For 19 crystals of space group C2/m, the maximum atomic spin moment and band gap on the k-point mesh were calculated with PBE+U in VASP and are given below. Gaps under 0.1 eV are given as zero. The mean atomic mass is not a result of the calculations. It follows from the formula.

```
crystal     mean atomic mass (u)  max. spin moment of an atom (μB)  gap on the k-point mesh (eV)
CsMnTlO2                      85                               4.5                          1.76
K2Cr2Bi2O7                    55                               2.8                          1.17
Cs2CoSe2O6                    53                               2.8                          3.13
Ba2NiAs2O8                    47                               1.8                          2.70
Rb2K2Ni3O6                    40                               1.0                          0.64
BaMn3O6                       40                               3.9                          0.00
Cs3Mn8O17                     40                               3.6                          0.00
Li2Mn2BiO6                    39                               3.8                          0.30
Sr2VMnO6                      38                               3.8                          0.12
LaMn6CoO12                    36                               4.0                          0.00
VCo2MoO8                      33                               2.8                          0.94
Ti2Ni2O7                      30                               2.1                          1.33
V2Mn2O7                       29                               4.6                          1.26
Li3Cr2SbO6                    29                               3.7                          1.32
V3MnFeO10                     28                               4.6                          0.69
Li3FeNi4O8                    27                               4.2                          0.00
Li3Cr2AgO6                    27                               2.2                          0.34
NaV4O8                        27                               1.9                          1.05
K2LiFe3F12                    27                               4.4                          3.22
```

No systematic dependence of the mean atomic mass on the maximum atomic spin moment is apparent. The mean maximum atomic spin moment is 4.1 μB for the 8 crystals that contain manganese and 2.7 μB for all others.